## Crystals that contain oxygen and their mean nearest-neighbour distance, density and minimum direct gap

Below, 14 crystals that contain oxygen are listed together with their mean nearest-neighbour distance, density and minimum direct gap. All values were computed in SIESTA with AM05.

```
crystal             structure  mean nearest-neighbour distance (Å)  density (g/cm³)  minimum direct gap (eV)
SiO2                 I4_1/amd                                 1.76              3.8                     6.51
Li2SiO3                Cmc2_1                                 1.74              2.5                     5.48
Al2O3                     R3m                                 1.87              3.7                     4.06
GaBO3                    R-3c                                 1.51              4.9                     3.94
ZrHfTiSiO8                I-4                                 1.82              6.4                     3.43
Ba3LaTa3O12               R3m                                 2.09              8.2                     3.21
HfPbO3       cubic perovskite                                 2.23             10.3                     2.42
Li2NbVO6                 Amm2                                 1.82              3.2                     2.25
Mg2SiSnO6                  Cm                                 1.85              4.1                     2.13
ScAu2BiO4               P-3m1                                 2.09              9.3                     1.88
ZrTiPb2O6              P4/mmm                                 2.15              8.1                     1.67
WO3                    P6/mmm                                 1.91              6.4                     1.25
Li3Hg2SbO6               C2/m                                 2.12              7.5                     1.02
In2O3                    R-3c                                 2.15              7.0                     1.01
```

With 6.51 eV, SiO2 has the largest minimum direct gap of all entries, whereas the minimum direct gap of In2O3, 1.01 eV, is the smallest. Mean nearest-neighbour distance and minimum direct gap are negatively correlated in this set: crystals whose mean nearest-neighbour distance is larger mostly have a smaller minimum direct gap.

Compared with WO3, HfPbO3 combines a larger mean nearest-neighbour distance (2.23 Å versus 1.91 Å) with a larger minimum direct gap (2.42 eV versus 1.25 eV), contrary to the tendency stated above. Ba3LaTa3O12 and Mg2SiSnO6 form another such case. With 2.09 Å, Ba3LaTa3O12 has a larger mean nearest-neighbour distance than Mg2SiSnO6 with 1.85 Å, but its minimum direct gap is larger, at 3.21 eV against 2.13 eV. Among the entries, 4 crystals contain silicon. Their mean minimum direct gap is 4.39 eV, against 2.27 eV for the rest of the table. Not all of these crystals are necessarily makeable, and calculations of this kind do not decide the matter. Some exist only on paper.